The density and elastic constant C12 given here for 11 crystals that contain antimony were obtained by calculation, with PET-OMAD-S as the method and UPET as the code.

<table>
<tr><th>crystal</th><th>density (g/cm³)</th><th>C12 (GPa)</th></tr>
<tr><td>Nb6BiSb (Pm-3)</td><td>10.05</td><td>101.88</td></tr>
<tr><td>Al5Sb4As (P4/mmm)</td><td>5.53</td><td>75.50</td></tr>
<tr><td>Hg3Sb (Fm-3m)</td><td>12.52</td><td>52.14</td></tr>
<tr><td>MgCuSb (half-Heusler)</td><td>5.96</td><td>50.00</td></tr>
<tr><td>Mg3Sb2As4 (P-43m)</td><td>4.11</td><td>45.78</td></tr>
<tr><td>Ga2In4Sb5N (P3m1)</td><td>5.80</td><td>44.74</td></tr>
<tr><td>In4SbAs2P (I-42m)</td><td>5.47</td><td>43.12</td></tr>
<tr><td>La2Sb (I4/mmm)</td><td>6.97</td><td>42.04</td></tr>
<tr><td>AlGa3Sb4 (R3m)</td><td>5.24</td><td>30.10</td></tr>
<tr><td>Al2GaSbAs2 (I-4m2)</td><td>4.40</td><td>24.87</td></tr>
<tr><td>Mg2Sb (I4/mmm)</td><td>4.08</td><td>21.98</td></tr>
</table>

Looking at the elastic constant C12 column, Nb6BiSb stands at the top with 101.88 GPa, whereas Mg2Sb, at 21.98 GPa, has the lowest elastic constant C12 of the table. Across the table, crystals with a higher elastic constant C12 mostly have a higher density as well, although the link is not strict. The tendency does not hold for Al5Sb4As and La2Sb. Here the crystal with the higher elastic constant C12 is Al5Sb4As (75.50 GPa against 42.04 GPa), but the density of Al5Sb4As (5.53 g/cm³) is lower than that of La2Sb (6.97 g/cm³). Another case that does not follow the tendency involves Mg3Sb2As4 and In4SbAs2P. The elastic constant C12 of Mg3Sb2As4 is higher (45.78 GPa against 43.12 GPa), but its density of 4.11 g/cm³ is lower than that of In4SbAs2P, which is 5.47 g/cm³.